This table lists the maximum shift of a host atom and defect formation energy of 16 boron interstitials. We calculate all values with PET-OMAD-S in UPET.

| crystal | crystal structure | defect | max. shift of a host atom (Å) | defect formation energy (eV) |
|---|---|---|---|---|
| LaPt5 | P6/mmm | B interstitial, cell of 37 atoms | 0.86 | 0.3 |
| SrSi2 | P4_132 | B interstitial, cell of 25 atoms | 0.74 | 2.1 |
| HfZn2 | cubic Laves | B interstitial, cell of 25 atoms | 0.62 | 1.3 |
| LiPdPt6 | P4/mmm | B interstitial, cell of 33 atoms | 0.14 | −0.3 |
| CaIr2 | cubic Laves | B interstitial, cell of 25 atoms | 0.57 | 1.3 |
| SiP2 | Pa-3 | B interstitial, cell of 25 atoms | 0.80 | 1.2 |
| TaV4Mo | F-43m | B interstitial, cell of 25 atoms | 0.50 | 0.5 |
| Ti | fcc | B interstitial, cell of 28 atoms | 0.12 | −0.2 |
| TiAu | P4/nmm | B interstitial, cell of 33 atoms | 0.40 | 1.3 |
| ZrAl3 | I4/mmm | B interstitial, cell of 33 atoms | 0.45 | 1.4 |
| TiCo2NiSi5 | Imm2 | B interstitial, cell of 37 atoms | 2.67 | 0.9 |
| YB6 | Pm-3m | B interstitial, cell of 29 atoms | 0.65 | 3.5 |
| Ru | fcc | B interstitial, cell of 37 atoms | 0.14 | −0.1 |
| Na2Au2GePb | Cm | B interstitial, cell of 25 atoms | 0.40 | 2.0 |
| TaSi2 | Fddd | B interstitial, cell of 37 atoms | 0.32 | 2.4 |
| Pt2MoSi3 | Pmc2_1 | B interstitial, cell of 25 atoms | 0.40 | 1.5 |

The maximum shift of a host atom and the defect formation energy show no clear relation in this table. The table's largest maximum shift of a host atom belongs to the B interstitial in TiCo2NiSi5 (2.67 Å), its smallest to the B interstitial in Ti (0.12 Å). Averaged over the 3 crystals that contain titanium, the maximum shift of a host atom comes to 1.06 Å. The other crystals give a mean of 0.51 Å.

The defects are neutral, and their energies refer to atoms exchanged with the pure elements.